The following table contains calculated values of the change in volume per atom and maximum gap near the Fermi level for 14 bromine-doped crystals. The calculations were carried out in GPAW 26.7.0 with PBEsol.

<table>
<tr><th>crystal</th><th>crystal structure</th><th>defect</th><th>change in volume (%)</th><th>max. gap near the Fermi level (eV)</th></tr>
<tr><td>ZnS</td><td>zinc blende</td><td>Br-doped, cell of 32 atoms</td><td>3.15</td><td>1.947</td></tr>
<tr><td>ZnHgS2</td><td>Cm</td><td>Br-doped, cell of 36 atoms</td><td>3.03</td><td>0.411</td></tr>
<tr><td>GaAs</td><td>zinc blende</td><td>Br-doped, cell of 54 atoms</td><td>2.12</td><td>0.213</td></tr>
<tr><td>MgIn2S4</td><td>spinel</td><td>Br-doped, cell of 28 atoms</td><td>1.71</td><td>1.558</td></tr>
<tr><td>LiHS</td><td>Pmc2_1</td><td>Br-doped, cell of 24 atoms</td><td>1.50</td><td>1.365</td></tr>
<tr><td>Zn2TeS</td><td>R3m</td><td>Br-doped, cell of 28 atoms</td><td>0.69</td><td>0.616</td></tr>
<tr><td>ZnTe</td><td>wurtzite</td><td>Br-doped, cell of 36 atoms</td><td>0.64</td><td>1.098</td></tr>
<tr><td>BaCa2S3</td><td>P-3m1</td><td>Br-doped, cell of 24 atoms</td><td>0.48</td><td>1.914</td></tr>
<tr><td>Mn2SeS</td><td>R-3m</td><td>Br-doped, cell of 28 atoms</td><td>-0.26</td><td>0.477</td></tr>
<tr><td>Li8TeS3</td><td>Pm-3m</td><td>Br-doped, cell of 48 atoms</td><td>-1.13</td><td>2.299</td></tr>
<tr><td>BaI2</td><td>P-62m</td><td>Br-doped, cell of 27 atoms</td><td>-1.17</td><td>2.809</td></tr>
<tr><td>LiCu3I4</td><td>P-43m</td><td>Br-doped, cell of 32 atoms</td><td>-1.19</td><td>1.516</td></tr>
<tr><td>LiI</td><td>wurtzite</td><td>Br-doped, cell of 36 atoms</td><td>-1.35</td><td>4.271</td></tr>
<tr><td>GeTe</td><td>R3m</td><td>Br-doped, +1.6% biaxial strain in the (0001) plane, cell of 32 atoms</td><td>-1.56</td><td>0.208</td></tr>
</table>

In this set, the change in volume per atom is largest for Br-doped ZnS and smallest for Br-doped GeTe, with values of 3.15 % and -1.56 %. The values of the maximum gap near the Fermi level and of the change in volume per atom show no evident relation to each other in this table. Br-doped ZnS and Br-doped BaCa2S3 have nearly the same maximum gap near the Fermi level (1.947 eV and 1.914 eV), but clearly different values of the change in volume per atom (3.15 % and 0.48 %). A mean change in volume per atom of -1.24 % is found for the 3 crystals that contain iodine, compared with 0.94 % for the rest.